# Comparison of net spin moment per atom and band gap across crystals that contain oxygen

Calculations with vdW-DF2 in SIESTA were carried out for 6 crystals that contain oxygen, and the resulting net spin moment per atom and band gap are tabulated below. Prior to these calculations, each crystal structure was relaxed with r2SCAN.

\begin{tabular}{lrr}
\hline
crystal & net moment per atom (μB) & band gap (eV) \\
\hline
La2AlFeO6 (Fm-3m) & 0.50 & 0.5 \\
VO2 (P4\_2/mnm) & 0.33 & 0.0 \\
Ti3WO8 (Immm) & 0.09 & 0.0 \\
LaMnPO (P4/nmm) & 0.00 & 0.5 \\
TiVO3 (R3c) & 0.00 & 0.3 \\
Ir3WO8 (Immm) & 0.00 & 0.0 \\
\hline
\end{tabular}

No clear relation between the band gap and the net spin moment per atom can be seen in this table.